Calculations with MS1 in VASP 6.6.1 gave the formation energy and volume per atom of the 9 crystals that contain titanium listed here.

| crystal | formation energy (eV/atom) | volume per atom (Å³) |
|---|---|---|
| Ti2CuMo (P4/mmm) | -0.154 | 15.07 |
| TiCo2Si2 (I4/mmm) | -0.550 | 12.52 |
| TiZnN2 (I-42d) | -0.852 | 12.11 |
| Ti2GaMo (P4/mmm) | -0.428 | 15.79 |
| TiAl (P4/mmm) | -0.432 | 16.20 |
| TiTaCN (P-6m2) | -0.708 | 10.74 |
| Ba4ZrHfTi2O12 (I4/mmm) | -3.382 | 13.86 |
| TiAl5 (R-3c) | -0.222 | 16.26 |
| Ti2AlMo (P4/mmm) | -0.346 | 16.12 |

No crystal in the table exceeded TiAl5 in volume per atom, which came to 16.26 Å³, and none fell below TiTaCN, at 10.74 Å³. The crystals with the larger volume per atom generally also had the higher formation energy. Compared with Ti2CuMo, TiAl had a larger volume per atom, 16.20 Å³ against 15.07 Å³, but a lower formation energy, -0.432 eV/atom against -0.154 eV/atom, contrary to the tendency. Ba4ZrHfTi2O12 and TiTaCN likewise did not follow the tendency: with 13.86 Å³ against 10.74 Å³, Ba4ZrHfTi2O12 had the larger volume per atom, while its formation energy was lower, at -3.382 eV/atom against -0.708 eV/atom for TiTaCN. The 3 crystals that contain aluminium had a mean volume per atom of 16.19 Å³, the others a mean of 13.35 Å³.